The table below lists the shear modulus, density and bulk modulus of 8 crystals that contain chlorine, all calculated with LDA in the unnamed code.

```
crystal   structure  shear modulus (GPa)  density (g/cm³)  bulk modulus (GPa)
Cu2BrCl        R-3m                   15            6.211                  82
Na2BrCl        R-3m                   16            3.006                  29
PbBiClO2       Cmcm                   26            8.732                  62
Ba4I7Cl          Pm                   10            5.518                  29
Ag2BrCl        R-3m                   11            6.718                  66
MgCl2          R-3m                   14            2.517                  25
Ba4I5Cl3         Pm                   13            5.144                  31
Li2BrCl        R-3m                   24            3.154                  37
```

The highest density we found belongs to PbBiClO2, at 8.732 g/cm³. The lowest belongs to MgCl2, at 2.517 g/cm³. In general, the density and the bulk modulus go up together, although not in every case. PbBiClO2 and Cu2BrCl depart from this pattern. The density is higher for PbBiClO2 (8.732 g/cm³) than for Cu2BrCl (6.211 g/cm³), yet the bulk modulus of PbBiClO2, at 62 GPa, is lower than the 82 GPa found for Cu2BrCl. Volumes from LDA tend to be a bit smaller than measured ones, which makes the densities a bit too high.